### Band gap and formation energy of crystals of space group Cm

The band gap and formation energy of 9 crystals of space group Cm were calculated with PBE in GPAW, and the results are collected in the following table. The mean atomic mass listed in the table is obtained from the formula and does not depend on the calculations.

```
crystal     band gap (eV)  mean atomic mass (u)  formation energy (eV/atom)
Si6Ge5C             0.000                    45                       0.179
Zn2SnO3             0.763                    50                      -1.215
CdSn3O4             0.797                    67                      -1.065
MgCdTeS             1.406                    74                      -0.826
Ca2Mg4Bi3P          0.500                    84                      -0.625
Cd4Se3S             0.606                    90                      -0.632
SiGe3Sn4            0.000                    90                       0.147
Ga2Pd3Sn2           0.000                    99                      -0.445
Ge7Pb3              0.000                   113                       0.159
```

A higher formation energy is, for most entries, accompanied by a smaller band gap. The trend does not hold for MgCdTeS and Zn2SnO3. Although the formation energy of MgCdTeS, -0.826 eV/atom, is higher than that of Zn2SnO3, -1.215 eV/atom, the band gap of MgCdTeS (1.406 eV) is larger than that of Zn2SnO3 (0.763 eV). For the crystals that contain cadmium, 3 in number, the band gap averages 0.936 eV. The others average 0.210 eV.